### Survey of maximum zone-centre phonon frequency without LO shift, elastic constant C33, shear modulus and elastic constant C44 across crystals that contain gold

For 11 crystals that contain gold, the maximum zone-centre phonon frequency without LO shift, elastic constant C33, shear modulus and elastic constant C44 were calculated with MACE-MPA-0 using MACE 0.3.16, and the results are collected in the table below.

| crystal | max. phonon at Γ, no LO shift (cm⁻¹) | C33 (GPa) | shear modulus (GPa) | C44 (GPa) |
|---|---|---|---|---|
| Al7GaAu4 (R3m) | 273.7 | 169 | 41.62 | 36.87 |
| FeNiAu2 (P4/mmm) | 192.2 | 190 | 50.14 | 81.38 |
| Au4TeSe5 (I4/m) | 148.0 | 135 | 24.17 | 16.12 |
| ErCoAuB2 (I-4m2) | 454.4 | 282 | 77.31 | 69.36 |
| AuPd2Sn (P4/mmm) | 170.6 | 152 | 31.15 | 32.64 |
| FeAuIr6 (P4/mmm) | 194.8 | 449 | 140.87 | 156.42 |
| Rb4CoAuC4 (P-3m1) | 1742.8 | 228 | 14.56 | 6.26 |
| In5Au2Sb7 (R3m) | 175.4 | 64 | 8.63 | 3.08 |
| Cd2AgAuSb2 (R3m) | 126.0 | 73 | 9.84 | 11.19 |
| SmAuSi (P4/nmm) | 243.8 | 148 | 41.47 | 43.80 |
| Au2SnBi (P-6m2) | 134.2 | 89 | 12.24 | 16.18 |

At 1742.8 cm⁻¹, the maximum zone-centre phonon frequency without LO shift of Rb4CoAuC4 exceeds that of every other entry, and at 126.0 cm⁻¹, the maximum zone-centre phonon frequency without LO shift of Cd2AgAuSb2 is below all the rest. As a rule, though not without exceptions, the crystals with a higher maximum zone-centre phonon frequency without LO shift are also those with a higher elastic constant C33.

An exception is Al7GaAu4 compared with FeAuIr6: although the maximum zone-centre phonon frequency without LO shift of Al7GaAu4 is higher (273.7 cm⁻¹ against 194.8 cm⁻¹), its elastic constant C33 is lower (169 GPa against 449 GPa). A near match in maximum zone-centre phonon frequency without LO shift, 192.2 cm⁻¹ for FeNiAu2 and 194.8 cm⁻¹ for FeAuIr6, does not carry over to the elastic constant C33, which is 190 GPa and 449 GPa respectively.